Bulk modulus and band gap for a set of crystals of two elements

Each row holds one of 9 crystals of two elements, together with its bulk modulus and band gap. The values come from RPBE calculations run in the unnamed plane-wave code.

| crystal | structure | bulk modulus (GPa) | band gap (eV) |
|---|---|---|---|
| PtAs2 | pyrite | 125 | 0.3 |
| LaN | rock salt | 115 | 0.0 |
| InN | zinc blende | 112 | 0.0 |
| TiAl3 | I4/mmm | 101 | 0.0 |
| CuZn | CsCl type | 101 | 0.0 |
| Na2O | antifluorite | 40 | 1.8 |
| Li2S | antifluorite | 38 | 3.6 |
| SiF4 | I-43m | 2 | 7.8 |
| Sb2Te3 | tetradymite | 1 | 0.6 |

A higher bulk modulus usually comes with a smaller band gap in this table, with some exceptions. One exception is PtAs2: its bulk modulus is higher than that of TiAl3 (125 GPa against 101 GPa), yet its band gap is larger, at 0.3 eV against 0.0 eV. At the top end of the bulk modulus range stands PtAs2 with 125 GPa. The bottom end is Sb2Te3 with 1 GPa. Band gaps calculated with RPBE are usually smaller than measured ones.